**Table of elastic constant C33, c-axis Drude plasma energy and Debye temperature for crystals of space group P4mm**

This table gives elastic constant C33, c-axis Drude plasma energy and Debye temperature for 10 crystals of space group P4mm. They were computed in the unnamed code at the PBEsol level.

| crystal | C33 (GPa) | c-axis Drude plasma energy (eV) | elastic Debye temperature (K) |
|---|---|---|---|
| Ni2Pt2SiGe | 370 | 3.2 | 310 |
| TiTaRhRu | 373 | 5.5 | 366 |
| TaAlCuAg | 191 | 3.9 | 349 |
| ZrAlCuAg | 147 | 5.1 | 316 |
| Al3NiPtRu | 352 | 3.5 | 441 |
| TiNbAlW | 230 | 2.5 | 382 |
| Cu2PtRh | 239 | 4.6 | 351 |
| AlNiRuMo | 291 | 3.6 | 493 |
| TaAlRhRu | 310 | 5.3 | 388 |
| Al3NiRhRu | 352 | 3.9 | 551 |

At 5.5 eV, the c-axis Drude plasma energy of TiTaRhRu is the highest in the table. The lowest is that of TiNbAlW, at 2.5 eV. Sorting the crystals by c-axis Drude plasma energy reveals no clear pattern in the Debye temperature. The 4 crystals that contain rhodium have a mean c-axis Drude plasma energy of 4.8 eV, the others one of 3.6 eV.